# Density of states near the Fermi level, density and formation energy for a set of crystals that contain hafnium

Values of density of states near the Fermi level, density and formation energy for 12 crystals that contain hafnium are given below. They were calculated with Quantum ESPRESSO at the rev-vdW-DF2 level.

```json
[
  {"crystal": "HfPdTe4 (P-3m1)", "DOS within 0.2 eV of the Fermi level (states/eV per atom)": 0.3, "density (g/cm³)": 7.925, "formation energy (eV/atom)": -0.5205},
  {"crystal": "HfWTe4 (P3m1)", "DOS within 0.2 eV of the Fermi level (states/eV per atom)": 0.3, "density (g/cm³)": 8.700, "formation energy (eV/atom)": -0.2867},
  {"crystal": "Hf2MoTe3S3 (Cm)", "DOS within 0.2 eV of the Fermi level (states/eV per atom)": 0.6, "density (g/cm³)": 7.190, "formation energy (eV/atom)": -0.9453},
  {"crystal": "HfC (P3m1)", "DOS within 0.2 eV of the Fermi level (states/eV per atom)": 0.3, "density (g/cm³)": 11.175, "formation energy (eV/atom)": 0.3244},
  {"crystal": "HfMoTe2S2 (P-6m2)", "DOS within 0.2 eV of the Fermi level (states/eV per atom)": 0.5, "density (g/cm³)": 7.414, "formation energy (eV/atom)": -0.6734},
  {"crystal": "HfTiSe4 (P-3m1)", "DOS within 0.2 eV of the Fermi level (states/eV per atom)": 0.2, "density (g/cm³)": 6.439, "formation energy (eV/atom)": -1.2359},
  {"crystal": "Hf2WTe3S3 (Cm)", "DOS within 0.2 eV of the Fermi level (states/eV per atom)": 0.6, "density (g/cm³)": 7.858, "formation energy (eV/atom)": -0.8885},
  {"crystal": "HfSiC2 (P-6m2)", "DOS within 0.2 eV of the Fermi level (states/eV per atom)": 0.2, "density (g/cm³)": 7.329, "formation energy (eV/atom)": 0.3719},
  {"crystal": "HfTiTe4 (P-3m1)", "DOS within 0.2 eV of the Fermi level (states/eV per atom)": 0.4, "density (g/cm³)": 7.232, "formation energy (eV/atom)": -0.7642},
  {"crystal": "HfMoTe2S2 (P3m1)", "DOS within 0.2 eV of the Fermi level (states/eV per atom)": 0.4, "density (g/cm³)": 7.017, "formation energy (eV/atom)": -0.7841},
  {"crystal": "HfTiTe2Se2 (Pm)", "DOS within 0.2 eV of the Fermi level (states/eV per atom)": 0.3, "density (g/cm³)": 6.827, "formation energy (eV/atom)": -1.0041},
  {"crystal": "ZrHfTe2Se2 (P-3m1)", "DOS within 0.2 eV of the Fermi level (states/eV per atom)": 0.3, "density (g/cm³)": 6.888, "formation energy (eV/atom)": -1.0934}
]
```

Crystals with a higher formation energy mostly have a higher density as well. The tendency does not hold for HfSiC2 and HfPdTe4. Here HfSiC2 has the higher formation energy, 0.3719 eV/atom against -0.5205 eV/atom, but a lower density, 7.329 g/cm³ against 7.925 g/cm³. HfC has the highest density in the table, at 11.175 g/cm³. HfTiSe4 has the lowest, at 6.439 g/cm³. Averaged over the 3 crystals that contain selenium, the density is 6.718 g/cm³. Over the remaining crystals it is 7.982 g/cm³.